Here we look at 12 films that contain magnesium. Their density of states near the Fermi level, surface energy, work function and mean nearest-neighbour distance were calculated with PBEsol, using VASP, and are collected in the table.

| crystal | crystal structure | film | DOS within 0.2 eV of the Fermi level (states/eV per atom) | surface energy (J/m²) | work function (eV) | mean nearest-neighbour distance (Å) |
|---|---|---|---|---|---|---|
| Sr5Mg(10-10) | R32 | 8.1 Å | 1.16 | 0.379 | 2.63 | 3.611 |
| Mg3Cd(111) | Cu3Au type | 12.7 Å | 0.46 | 0.623 | 3.91 | 3.103 |
| Mg2Pb(10-10) | CdI2 type | 14.7 Å | 0.49 | 0.632 | 3.75 | 3.076 |
| MgBi(11-20) | WC type | 3.6 Å | 0.41 | 0.360 | 3.84 | 2.913 |
| MgAl2(10-11) | P-3m1 | 10.1 Å | 0.46 | 0.809 | 3.87 | 2.833 |
| MgAl(10-10) | R-3m | 4.4 Å | 0.42 | 0.885 | 3.92 | 2.824 |
| Mg2Ag(001) | I4/mmm | 10.1 Å | 0.32 | 0.786 | 3.44 | 2.812 |
| MgSc2Ga2(100) | P4/mbm | 7.2 Å | 1.02 | 1.580 | 3.71 | 2.763 |
| MgRh(110) | CsCl type | 6.5 Å | 0.99 | 1.801 | 4.42 | 2.627 |
| MgAl2AgAu2(10-10) | P-3m1 | 7.8 Å | 0.27 | 1.193 | 4.52 | 2.610 |
| MgCu(110) | P4mm | 8.8 Å | 0.38 | 1.063 | 3.93 | 2.543 |
| MgCuSe2(100) | Pmn2_1 | 4.0 Å | 0.64 | 0.365 | 5.54 | 2.342 |

The work function ranges from 2.63 eV for Sr5Mg(10-10) up to 5.54 eV for MgCuSe2(100). Here the work function and the mean nearest-neighbour distance tend to move in opposite directions.

Not every pair follows this. Although Mg3Cd(111) has a larger work function than Mg2Ag(001) (3.91 eV against 3.44 eV), its mean nearest-neighbour distance is larger (3.103 Å against 2.812 Å). We see the same departure from the trend for MgAl2(10-11) and MgSc2Ga2(100). Although MgAl2(10-11) has a larger work function than MgSc2Ga2(100) (3.87 eV versus 3.71 eV), its mean nearest-neighbour distance (2.833 Å) is larger than that of MgSc2Ga2(100) (2.763 Å).